### Calculated density and volume per atom of crystals of three elements

The table below gives the density and volume per atom of 11 crystals of three elements, as calculated with PET-OMAD-S in UPET. The mean atomic mass is not a result of the calculations. It follows directly from the chemical formula.

```
crystal	density (g/cm³)	volume per atom (Å³)	mean atomic mass (u)
Al3Cu2Ir (Cmmm)	8.48	13.06	66.7
SrHfO3 (P4mm)	7.57	13.78	62.8
WMoSi2 (P-3m1)	9.58	14.57	84.0
Pd4Se3S5 (R3)	6.41	17.76	68.6
Zr3Hf2S10 (I4/mmm)	5.40	19.49	63.4
Mg3ZnSe4 (Cmmm)	4.77	19.78	56.8
Ga8AsP7 (Cm)	4.31	20.46	53.1
Zn2PBr (P3m1)	4.30	23.31	60.4
AlIn2As3 (Cc)	5.07	26.29	80.2
MgSiSb2 (Pna2_1)	4.11	29.87	74.0
Cd2HgTe3 (Imm2)	6.51	34.38	134.7
```

A tendency is apparent: the volume per atom is mostly smaller in those crystals where the density is higher. An exception is found in Cd2HgTe3 and Mg3ZnSe4. The density of Cd2HgTe3 is higher (6.51 g/cm³ against 4.77 g/cm³), but its volume per atom, at 34.38 Å³, is larger than that of Mg3ZnSe4, at 19.78 Å³. The higher density of Cd2HgTe3 compared with Mg3ZnSe4 follows from its mean atomic mass. At 134.7 u against 56.8 u, this outweighs the larger volume per atom of Cd2HgTe3. Although the density of Pd4Se3S5 (6.41 g/cm³) is close to that of Cd2HgTe3 (6.51 g/cm³), their volumes per atom differ markedly: 17.76 Å³ against 34.38 Å³.